**Calculated density and elastic constant C33 for crystals that contain nickel**

We calculated density and elastic constant C33 for 18 crystals that contain nickel with PET-OMAD-S in UPET, and the results are collected in the table below.

| crystal | density (g/cm³) | C33 (GPa) |
|---|---|---|
| AlNi (R-3m) | 5.82 | 335.1 |
| SrNiCl6 (R-3m) | 3.24 | 84.5 |
| SrNiF6 (R-3m) | 4.48 | 149.5 |
| Ni2NCl (P-4m2) | 5.51 | 223.8 |
| NiPtRu2 (P-6m2) | 14.41 | 468.9 |
| NiCuSb2 (P-3m1) | 8.48 | 152.9 |
| La2ZnNiS6 (R-3) | 5.16 | 82.5 |
| NiIr3 (P-6m2) | 19.86 | 520.3 |
| ZrNi2Si2 (I4/mmm) | 6.55 | 259.2 |
| CaNi2Ge2 (I4/mmm) | 6.26 | 142.7 |
| NiIrRu2 (P-6m2) | 14.56 | 521.7 |
| K2NiCl4 (P4/mmm) | 2.38 | 22.2 |
| Co3NiSi4 (R3) | 6.78 | 369.3 |
| CaNi2P2 (I4/mmm) | 5.27 | 217.5 |
| LaNi2B2C (I4/mmm) | 7.01 | 251.8 |
| NiSb (NiAs type) | 8.88 | 173.8 |
| Ni4W (I4/m) | 12.32 | 322.8 |
| NiAu2O4 (I4_1/a) | 10.58 | 199.7 |

In most cases a higher density goes along with a higher elastic constant C33. Compare NiSb with AlNi: NiSb has the higher density, 8.88 g/cm³ against 5.82 g/cm³, and still its elastic constant C33 is lower, 173.8 GPa against 335.1 GPa. A further case is NiCuSb2. With 8.48 g/cm³, it has the higher density compared with 5.51 g/cm³ for Ni2NCl, yet its elastic constant C33 of 152.9 GPa is lower than the 223.8 GPa found for Ni2NCl.